**Maximum gap near the Fermi level and defect formation energy for a set of hydrogen interstitials**

The table lists the maximum gap near the Fermi level and defect formation energy of 9 hydrogen interstitials, calculated with PBE in Quantum ESPRESSO 7.5.

| crystal | crystal structure | defect | max. gap near the Fermi level (eV) | defect formation energy (eV) |
|---|---|---|---|---|
| CaCuF4 | I4/mcm | H interstitial, cell of 25 atoms | 2.5 | 0.00 |
| VF2 | P4_2/mnm | H interstitial, cell of 25 atoms | 0.5 | 1.09 |
| AlAs | wurtzite | H interstitial, cell of 37 atoms | 1.5 | 1.79 |
| Zn2SeS | R3m | H interstitial, cell of 29 atoms | 1.0 | 2.05 |
| TaNbO5 | Pm | H interstitial, cell of 29 atoms | 1.6 | 2.41 |
| SiC | zinc blende | H interstitial, cell of 55 atoms | 1.3 | 2.58 |
| BaSrTi2O6 | P4/mmm | H interstitial, cell of 31 atoms | 2.0 | 2.62 |
| Si3N4 | I-43d | H interstitial, cell of 29 atoms | 4.0 | 3.21 |
| SrTiO3 | cubic perovskite | H interstitial, cell of 41 atoms | 0.8 | 3.35 |

The highest defect formation energy in the table belongs to the H interstitial in SrTiO3 (3.35 eV), the lowest defect formation energy to the H interstitial in CaCuF4 (0.00 eV). Within this set, the maximum gap near the Fermi level gives no useful indication of the defect formation energy. Here the defects are neutral, and the energies are for atoms exchanged with the pure elements.